Covered here: 10 crystals that contain oxygen, each with its maximum zone-centre phonon frequency without LO shift and minimum optical phonon frequency as calculated by LDA+U in SIESTA.

```
crystal    structure  max. phonon at Γ, no LO shift (cm⁻¹)  min. optical phonon at Γ (cm⁻¹)
VCrCl2O2        Pmm2                                   653                            72.20
MnPbO4          Cmmm                                   710                          -106.16
AlInCu2O4      P-3m1                                   773                            36.34
MnSnO4          Cmmm                                   781                           -45.57
Ba2MnWO6       Fm-3m                                   835                            75.20
Ba2CdWO6       Fm-3m                                   865                           -95.84
TiSiO4          Cmmm                                   871                           136.58
TaSbO5          I4mm                                  1016                          -167.23
TiSiO4         F-43m                                  1075                           -32.65
CaPbC2O6         R-3                                  1458                           -39.53
```

At 136.58 cm⁻¹, the minimum optical phonon frequency of TiSiO4 (Cmmm) is the highest listed. TaSbO5 sits at the other end with -167.23 cm⁻¹. Here, minimum optical phonon frequency and maximum zone-centre phonon frequency without LO shift show no consistent connection.

A negative phonon frequency in the table represents an imaginary frequency. This shows that the structure is not stable in its present form.